# Results for films with (110) faces: surface energy and mean nearest-neighbour distance

UPET was used with PET-OMAD-S to calculate the surface energy and mean nearest-neighbour distance of 9 films with (110) faces. The table gives the results.

| crystal | crystal structure | film | surface energy (J/m²) | mean nearest-neighbour distance (Å) |
|---|---|---|---|---|
| HfGeTe4(110) | Cmc2_1 | 3.8 Å | 0.46 | 2.686 |
| HfSnS4(110) | Imma | 7.7 Å | 0.46 | 2.474 |
| InP(110) | rock salt | 3.9 Å | 0.59 | 2.530 |
| Ba2CaMoO6(110) | Fm-3m | 5.9 Å | 0.90 | 2.091 |
| Sc3InN4(110) | P4/mmm | 11.4 Å | 1.17 | 2.201 |
| CuAu(110) | P4/mmm | 10.1 Å | 1.42 | 2.646 |
| ZnO(110) | rock salt | 6.0 Å | 1.50 | 2.001 |
| ZrTaC2(110) | P4/mmm | 6.9 Å | 1.73 | 2.217 |
| ZrSi2(110) | Fddd | 11.0 Å | 2.02 | 2.561 |

For HfGeTe4(110), the mean nearest-neighbour distance is 2.686 Å. No other crystal here reaches that. At the other end stands ZnO(110), with 2.001 Å. No clear trend links the surface energy to the mean nearest-neighbour distance in these crystals.